# Crystals that contain antimony compared by elastic constant C44 and mean nearest-neighbour distance

The table collects calculated elastic constant C44 and mean nearest-neighbour distance for 18 crystals that contain antimony. The method was SevenNet-0, and the program SevenNet.

| crystal | structure | C44 (GPa) | mean nearest-neighbour distance (Å) |
|---|---|---|---|
| Li2TaSbO6 | R3 | 106.0 | 1.9845 |
| Li2TaSbO6 | R-3 | 105.9 | 2.0002 |
| CaSb2O6 | Fm-3m | 77.5 | 2.0610 |
| Li3SbO4 | I4/mmm | 76.1 | 2.0330 |
| Na2NbSbO6 | Fm-3m | 71.6 | 2.1555 |
| Si2Sb2O7 | Fd-3m | 69.7 | 1.9319 |
| Ba2TaSbO6 | P4/mmm | 39.0 | 2.2460 |
| AlB4Sb4N | R3m | 29.1 | 2.0757 |
| Ga5SbP4 | I-4m2 | 27.5 | 2.4085 |
| Al5SbP2N2 | R3m | 26.5 | 2.1074 |
| KSbO2 | R-3m | 22.1 | 2.4819 |
| Al4SbAs2P | P3m1 | 20.5 | 2.4646 |
| AlSb | wurtzite | 16.2 | 2.6974 |
| CoSb3 | Im-3 | 15.2 | 2.5434 |
| AlIn4Sb5 | I-4 | 14.9 | 2.7939 |
| GaIn3Sb2P2 | R3m | 14.2 | 2.5988 |
| Ag3SbO4 | P-43n | 8.8 | 2.1029 |
| Sn3Sb | I-42d | 2.1 | 3.0802 |

As a rule, though not always, the crystals whose mean nearest-neighbour distance is larger are those whose elastic constant C44 is lower. An exception is KSbO2: its mean nearest-neighbour distance is larger than that of Ag3SbO4 (2.4819 Å against 2.1029 Å), yet its elastic constant C44 is higher (22.1 GPa against 8.8 GPa).

The mean nearest-neighbour distance of CaSb2O6 (2.0610 Å) is close to that of AlB4Sb4N (2.0757 Å). Their elastic constant C44, however, differs clearly: 77.5 GPa against 29.1 GPa. No crystal in the table exceeds Li2TaSbO6 (R3) in elastic constant C44, which reaches 106.0 GPa there, and none falls below Sn3Sb, at 2.1 GPa. Whether all of these crystals can be made is not something calculations of this sort can settle. Some of them exist only on paper.